Here you find calculated band gap, volume per atom and formation energy for 6 crystals that contain silicon. The method is RPBE, and the program is GPAW. The mean atomic mass does not come from the calculations. You can get it from the formula alone.

```
crystal  structure  band gap (eV)  volume per atom (Å³)  formation energy (eV/atom)  mean atomic mass (u)
Ru4Si3C         R3          0.000                  13.0                       -0.18                 62.57
Si5Pb         P3m1          0.000                  23.9                        0.23                 57.94
NiPdSi2       P4mm          0.000                  13.4                       -0.39                 55.32
Si5Sn         P3m1          0.207                  23.2                        0.11                 43.19
Si5Ge         P3m1          0.662                  21.4                        0.01                 35.51
Si5PbC6       P31m          2.026                  11.8                        0.09                 34.97
```

Going down a group gives this series: Si5Ge 0.662 eV, Si5Sn 0.207 eV, Si5Pb 0.000 eV. The band gap drops with every step. Crystals with a higher mean atomic mass tend to have a smaller band gap. Si5Ge and Si5PbC6 have almost the same mean atomic mass, 35.51 u and 34.97 u. Their band gap differs clearly: 0.662 eV for Si5Ge, 2.026 eV for Si5PbC6.